This table holds calculated maximum zone-centre phonon frequency without LO shift, density and mean nearest-neighbour distance for 6 crystals of space group R3m. The method was LDA, and the program was SIESTA. With LDA, volumes usually come out slightly too small and densities slightly too high.

```
crystal	max. phonon at Γ, no LO shift (cm⁻¹)	density (g/cm³)	mean nearest-neighbour distance (Å)
Mg2BiBr	268.45	4.357	2.780
MgHgSe2	289.73	6.016	2.564
Mg2SbBr	295.69	3.314	2.724
Mg2AsBr	335.54	3.047	2.555
AlBAs2	640.89	4.332	2.175
InGaZnO4	653.61	6.509	1.969
```

Maximum zone-centre phonon frequency without LO shift ranges from 268.45 cm⁻¹ for Mg2BiBr to 653.61 cm⁻¹ for InGaZnO4. Mean nearest-neighbour distance and maximum zone-centre phonon frequency without LO shift tend to move in opposite directions in this table. The tendency fails for Mg2SbBr and MgHgSe2: mean nearest-neighbour distance 2.724 Å against 2.564 Å, maximum zone-centre phonon frequency without LO shift 295.69 cm⁻¹ against 289.73 cm⁻¹. The crystal with the larger mean nearest-neighbour distance, Mg2SbBr, has the higher maximum zone-centre phonon frequency without LO shift. In the series Mg2AsBr 335.54 cm⁻¹, Mg2SbBr 295.69 cm⁻¹, Mg2BiBr 268.45 cm⁻¹, one element moves down its group and the maximum zone-centre phonon frequency without LO shift falls each time. Mean maximum zone-centre phonon frequency without LO shift: 299.89 cm⁻¹ for the 3 crystals that contain bromine, 528.08 cm⁻¹ for the others.